# Crystals of three elements: density and minimum direct gap

Each row is one of 9 crystals of three elements. The density and minimum direct gap come from calculations with PBEsol+SOC. The program was VASP.

```
crystal          structure  density (g/cm³)  minimum direct gap (eV)
Al2SbAs              P-4m2             4.00                    0.443
Ga3AlAs4             P-43m             4.89                    0.643
ScPtSb        half-Heusler             9.57                    0.729
Mg4As2Te             P-6m2             3.02                    0.785
ScPdSb        half-Heusler             7.28                    1.166
ScNiSb        half-Heusler             6.81                    1.257
AlGa3P4              P-43m             3.70                    1.488
TaAgO3    cubic perovskite             9.03                    1.991
AlAgO2            P6_3/mmc             6.33                    2.591
```

Of all the crystals here, AlAgO2 has the largest minimum direct gap: 2.591 eV. At the other end sits Al2SbAs, with 0.443 eV. There is no clear link between density and minimum direct gap in this table.

3 crystals in the table contain arsenic. Their mean minimum direct gap is 0.624 eV. The rest average 1.537 eV. Down one group of the periodic table the minimum direct gap falls step by step: ScNiSb 1.257 eV, ScPdSb 1.166 eV, ScPtSb 0.729 eV.